# Elastic constant C12, longitudinal speed of sound and transverse speed of sound of elemental crystals

The elastic constant C12, longitudinal speed of sound and transverse speed of sound reported here for 11 elemental crystals are calculated values. I obtained them with rVV10, as implemented in VASP, and list them in the table.

```
crystal  structure  C12 (GPa)  longitudinal speed of sound (km/s)  transverse speed of sound (km/s)
Re             fcc     260.68                                5.41                               3.0
Tc             fcc     221.70                                6.49                               3.5
Pt             fcc     200.83                                3.82                               1.6
Ni             fcc     153.30                                5.94                               3.2
Pd             fcc     147.52                                4.38                               1.9
Au             fcc     124.92                                2.95                               1.0
Cu             fcc     120.27                                4.82                               2.4
C          diamond     118.83                               17.89                              12.2
Al             fcc      60.85                                6.73                               3.5
Si         diamond      54.92                                8.69                               5.3
Sn         diamond      27.02                                3.37                               1.9
```

The elastic constant C12 and the transverse speed of sound show no consistent relation across these crystals. Although the elastic constant C12 is almost equal for Cu (120.27 GPa) and C (118.83 GPa), the transverse speed of sound is 2.4 km/s for the former and 12.2 km/s for the latter.